Crystals of space group P2/m that contain silicon: formation energy and band gap

In the following table, 15 crystals of space group P2/m that contain silicon are compared by their formation energy and band gap. These values come from calculations with PBEsol in Quantum ESPRESSO.

| crystal | formation energy (eV/atom) | band gap (eV) |
|---|---|---|
| Hf3SiO8 | -3.301 | 2.99 |
| Zr2HfSiO8 | -3.208 | 2.53 |
| Zr3SiO8 | -3.191 | 2.62 |
| HfTi2SiO8 | -3.086 | 1.68 |
| Ti3SiO8 | -3.018 | 1.50 |
| HfSiGe2O8 | -2.385 | 1.86 |
| HfSiSn2O8 | -2.352 | 2.05 |
| SiGe2SnO8 | -1.923 | 1.73 |
| Ti4Si3Ge | -0.596 | 0.00 |
| Co2PtRuSi8 | -0.491 | 0.00 |
| Co2NiRuSi8 | -0.484 | 0.00 |
| Co2PdRuSi8 | -0.443 | 0.00 |
| TiNi2RuSi8 | -0.353 | 0.00 |
| Cu2Au3Pd2Si3 | -0.162 | 0.00 |
| Au3Pd2Si3Sb2 | -0.063 | 0.00 |

The formation energy and the band gap tend to move in opposite directions, so a higher formation energy usually comes with a smaller band gap. HfSiSn2O8 and HfTi2SiO8 go against this tendency. HfSiSn2O8 has the higher formation energy of the two (-2.352 eV/atom against -3.086 eV/atom), but its band gap (2.05 eV) is larger than that of HfTi2SiO8 (1.68 eV). The same kind of deviation appears for SiGe2SnO8 and Ti3SiO8. The formation energy of SiGe2SnO8 is higher (-1.923 eV/atom against -3.018 eV/atom), while its band gap, 1.73 eV, is larger than the value of 1.50 eV for Ti3SiO8. The mean band gap is 2.12 eV for the 8 crystals that contain oxygen and 0.00 eV for the others.